Crystals that contain tungsten: density, c-axis phonon-limited resistivity at 300 K and volume per atom

In this example, 14 crystals that contain tungsten are compared. Their density, c-axis phonon-limited resistivity at 300 K and volume per atom were calculated with r2SCAN, using the unnamed code. Unlike the other values, the mean atomic mass is not a calculated result. It is taken from the formula.

| crystal | mean atomic mass (u) | density (g/cm³) | c-axis phonon-limited resistivity at 300 K (μΩ cm) | volume per atom (Å³) |
|---|---|---|---|---|
| V3Ga2WC2 (P3m1) | 62.5 | 8.55 | 100.6 | 12.14 |
| TaWSi4 (P4/mmm) | 79.5 | 9.48 | 37.9 | 13.92 |
| TiWGe2 (P4mm) | 94.2 | 10.08 | 50.6 | 15.52 |
| ZrWN (P3m1) | 96.4 | 11.47 | 20.0 | 13.95 |
| VWN (R3m) | 82.9 | 12.24 | 44.1 | 11.25 |
| ZrHf2WN4 (P3m1) | 86.0 | 12.64 | 73.1 | 11.30 |
| W3Mo2C5 (P-6m2) | 80.3 | 12.84 | 13.5 | 10.39 |
| NbW2CN2 (P-6m2) | 83.4 | 13.26 | 19.8 | 10.45 |
| WGe (WC type) | 128.2 | 13.44 | 7.4 | 15.85 |
| NbAl2W5 (P-4m2) | 133.3 | 14.16 | 24.8 | 15.63 |
| TaAl2W5 (P-4m2) | 144.3 | 15.32 | 30.6 | 15.63 |
| Ti2TaW5 (I4/mmm) | 149.5 | 15.45 | 12.7 | 16.06 |
| W5Mo3 (P4/mmm) | 150.9 | 15.86 | 6.3 | 15.80 |
| Ta2W (I4/mmm) | 181.9 | 17.53 | 15.8 | 17.23 |

A higher density mostly goes with a lower c-axis phonon-limited resistivity at 300 K in this table, but not in every case. The trend does not hold everywhere. Compared with W3Mo2C5, TaAl2W5 has a higher density (15.32 g/cm³ against 12.84 g/cm³), but its c-axis phonon-limited resistivity at 300 K is higher (30.6 μΩ cm against 13.5 μΩ cm). ZrHf2WN4 and W3Mo2C5 have nearly the same density, 12.64 g/cm³ and 12.84 g/cm³, but clearly different values of c-axis phonon-limited resistivity at 300 K: 73.1 μΩ cm for ZrHf2WN4 and 13.5 μΩ cm for W3Mo2C5.